### Calculated band gaps of crystals that contain phosphorus

In the table, 10 crystals that contain phosphorus are listed together with their band gaps, obtained from HSE06 calculations performed in VASP 6.6.1. The geometries were taken from an earlier relaxation with PBE. No calculation is involved in the mean atomic mass, which is determined by the formula.

```
crystal        structure  mean atomic mass (u)  band gap (eV)
BeBi3PS4           P-43m                 88.35           1.13
Al3In3Sb2As3P       P31m                 77.06           1.05
AlIn4As2P3           R3m                 72.90           1.02
NbP            rock salt                 61.94           0.00
AlIn3P4            P-43m                 61.92           1.93
Ga2AsP              P3m1                 61.34           1.53
MgCdPCl             Pmm2                 50.78           2.29
Al3InP4            P-43m                 39.96           2.46
YAl3P2N2              Cm                 32.48           1.48
Al5InP3N3           P3m1                 32.06           0.00
```

For the crystals listed here, the mean atomic mass and the band gap appear to be unrelated. For NbP and AlIn3P4, the mean atomic masses agree closely (61.94 u and 61.92 u), while the band gap is 0.00 eV for the first and 1.93 eV for the second.